# Sheets that contain titanium compared by layer spacing, mean nearest-neighbour distance and energy above the bulk

Calculations with rev-vdW-DF2, run in VASP, supplied the layer spacing, mean nearest-neighbour distance and energy above the bulk of the 15 sheets that contain titanium collected in the table below.

```
crystal           form  layer spacing (Å)  mean nearest-neighbour distance (Å)  energy above the bulk (J/m²)
Ti2Te2C       2 layers             6.5360                               2.3784                          0.38
Hf2TiS6       2 layers             5.7862                               2.4784                          0.35
ZrTi2Sn2Se10  2 layers             6.1181                               2.6197                          0.33
TiTe2         3 layers             6.6004                               2.7669                          0.46
TiSnTe2Se2    2 layers             6.4852                               2.6653                          0.36
TiMnS2Br2     2 layers             7.6883                               2.4623                          0.29
Zr2HfTiSe8    2 layers             6.1201                               2.6331                          0.35
ZrTiTe4       2 layers             6.6438                               2.8095                          0.43
TiGeO3        2 layers             6.5631                               1.9330                          0.19
TiClO         2 layers             7.5779                               2.1279                          0.22
Hf2TiSe6      2 layers             6.1274                               2.6130                          0.35
TiSnSe2S2     2 layers             6.0018                               2.5113                          0.29
Hf2TiSe3S3    2 layers             5.9718                               2.5289                          0.35
TiSn2Se6      2 layers             6.1076                               2.6371                          0.32
TiPbCl6       2 layers             5.4605                               2.4187                          0.19
```

Taken as a group, the 4 crystals that contain tellurium reach an average energy above the bulk of 0.41 J/m², whereas the rest average 0.29 J/m². In most cases, the crystals with the higher energy above the bulk are also the ones with the larger mean nearest-neighbour distance. Ti2Te2C and TiSn2Se6 go against the tendency: Ti2Te2C has the higher energy above the bulk of the two (0.38 J/m² against 0.32 J/m²), while its mean nearest-neighbour distance is smaller (2.3784 Å against 2.6371 Å).